Table of maximum zone-centre phonon frequency without LO shift and formation energy for crystals that contain tungsten

Using VASP with PBEsol, we computed maximum zone-centre phonon frequency without LO shift and formation energy for 15 crystals that contain tungsten. The values follow.

```
crystal             max. phonon at Γ, no LO shift (cm⁻¹)  formation energy (eV/atom)
FeW3 (Fm-3m)                                      207.30                        0.16
WSnTe8 (P422)                                     171.62                        0.05
HfWSi (P3m1)                                      430.00                        0.01
W2SiGe (P-6m2)                                    437.63                        0.00
W2Mo (Fmmm)                                       231.51                        0.00
NbW4 (I4/mmm)                                     255.25                       −0.05
Ti2W5 (C2/m)                                      291.08                       −0.05
Nb2WMo (Cmmm)                                     244.99                       −0.08
TaW2Mo3 (P4/mmm)                                  262.93                       −0.10
ZnWSe4 (P2/c)                                     267.41                       −0.19
VWSi2Ge2 (P4/mmm)                                 388.00                       −0.31
TiTa2W2C5 (I4/mmm)                                728.75                       −0.43
TaWMo2Si8 (Cmm2)                                  418.28                       −0.53
WSiO4 (F-43m)                                    1066.00                       −1.84
W3MoO12 (P4/mmm)                                 1019.62                       −2.13
```

Values of formation energy run from −2.13 eV/atom (W3MoO12) up to 0.16 eV/atom (FeW3). Broadly, a crystal with a higher maximum zone-centre phonon frequency without LO shift has a lower formation energy. Compared with Nb2WMo, HfWSi has a higher maximum zone-centre phonon frequency without LO shift (430.00 cm⁻¹, 244.99 cm⁻¹) and still a higher formation energy (0.01 eV/atom, −0.08 eV/atom). In a further exception, the maximum zone-centre phonon frequency without LO shift of W2SiGe is higher than that of ZnWSe4, 437.63 cm⁻¹ against 267.41 cm⁻¹, while its formation energy is higher, 0.00 eV/atom against −0.19 eV/atom.